## Calculated mean nearest-neighbour distance and density of crystals that contain antimony

For 10 crystals that contain antimony, the table gives the mean nearest-neighbour distance and density as calculated with RPBE in Quantum ESPRESSO. Mean atomic masses are obtained from the formulas, independently of any calculation.

| crystal | mean atomic mass (u) | mean nearest-neighbour distance (Å) | density (g/cm³) |
|---|---|---|---|
| InSb (zinc blende) | 118.3 | 2.904 | 5.2 |
| PdSb (zinc blende) | 114.1 | 2.630 | 6.8 |
| Al2SbAs (P-4m2) | 62.7 | 2.576 | 3.8 |
| AlSb (zinc blende) | 74.4 | 2.713 | 4.0 |
| AlGaInSb3 (P3m1) | 96.1 | 2.742 | 4.8 |
| TaNbSb2 (Imm2) | 129.3 | 2.818 | 9.9 |
| PdSb (NiAs type) | 114.1 | 2.806 | 8.7 |
| Li2TaSbO6 (P4/m) | 41.3 | 2.072 | 5.8 |
| Sb2O3 (P-3m1) | 58.3 | 2.304 | 6.5 |
| PdSb (P6_3/mmc) | 114.1 | 2.698 | 7.3 |

Highest value of mean nearest-neighbour distance: InSb, 2.904 Å. Lowest value: Li2TaSbO6, 2.072 Å. In most cases, a crystal whose mean atomic mass is higher also has a larger mean nearest-neighbour distance. An exception: PdSb (zinc blende), with a higher mean atomic mass than AlSb (114.1 u against 74.4 u), has a mean nearest-neighbour distance of 2.630 Å, which is smaller than the 2.713 Å of AlSb.